### Table of minimum optical phonon frequency and density for crystals that contain potassium

The table lists minimum optical phonon frequency and density for 8 crystals that contain potassium. All values were calculated with SevenNet-l3i5 in SevenNet.

| crystal | structure | min. optical phonon at Γ (cm⁻¹) | density (g/cm³) |
|---|---|---|---|
| KYNb2O6 | I-42m | -144.2 | 5.229 |
| KCeIrO4 | I4mm | -89.5 | 7.370 |
| KLaZr2O6 | Imm2 | -83.0 | 5.265 |
| KTlCl2 | P-3m1 | 25.7 | 3.835 |
| KTlBr2 | P-3m1 | 32.0 | 4.323 |
| KTlI2 | P-3m1 | 32.4 | 4.522 |
| KLiTe | P4/nmm | 59.8 | 3.160 |
| KBe2BCl2O3 | R32 | 73.1 | 2.042 |

- A higher density mostly goes with a lower minimum optical phonon frequency. This is a tendency, not a strict rule.
- Compare KTlI2 with KTlCl2. The density of KTlI2 is higher: 4.522 g/cm³ against 3.835 g/cm³. The minimum optical phonon frequency of KTlI2 is higher: 32.4 cm⁻¹ against 25.7 cm⁻¹.
- Of the crystals in the table, KBe2BCl2O3 has the highest minimum optical phonon frequency, at 73.1 cm⁻¹. The lowest minimum optical phonon frequency belongs to KYNb2O6, at -144.2 cm⁻¹.

In this table, a phonon frequency below zero is an imaginary frequency. The structure in this form is then not stable.